Computed electron affinity, ionisation energy and minimum direct gap for films that contain oxygen

Here are the electron affinity, ionisation energy and minimum direct gap of 13 films that contain oxygen. None of these values is taken from experiment: each comes from my own PBEsol calculation in GPAW. The structures used here had already been relaxed with HSE06.

```
crystal         crystal structure    film  electron affinity (eV)  ionisation energy (eV)  minimum direct gap (eV)
SrTa2O6(11-20)              P-31m  10.6 Å                   3.560                   7.621                      4.1
TaGaO4(010)                  P2/c  16.7 Å                   4.448                   7.548                      3.1
TiO2(101)                I4_1/amd  10.5 Å                   5.068                   7.538                      2.9
GaHO2(010)                   Pnma   5.9 Å                   4.401                   7.366                      3.0
ZrGe2O6(10-11)              P-31m  12.4 Å                   4.104                   7.127                      3.1
BeO(101)                 P4_2/mnm   9.3 Å                   0.941                   6.981                      6.1
NbAlO4(010)              P2_12_12   9.9 Å                   4.383                   6.571                      2.2
ScVO4(101)                 I4_1/a  13.2 Å                   4.001                   6.561                      2.6
HfGeO4(101)                I4_1/a   8.8 Å                   2.909                   6.203                      3.4
HfO2(110)                  P2_1/c  10.8 Å                   2.143                   6.032                      3.9
YTaO4(110)                   C2/c  14.2 Å                   1.630                   5.378                      3.8
TeO2(100)                P4_12_12  12.1 Å                   2.444                   5.307                      2.9
Li2O(311)            antifluorite   5.5 Å                   1.077                   3.504                      2.5
```

In this table TiO2(101) has the largest electron affinity, 5.068 eV, and BeO(101) the smallest, 0.941 eV. In most cases, the crystal with the higher ionisation energy also has the larger electron affinity. One counterexample is BeO(101) compared with TeO2(100). Its ionisation energy is higher (6.981 eV versus 5.307 eV), while its electron affinity is smaller (0.941 eV versus 2.444 eV).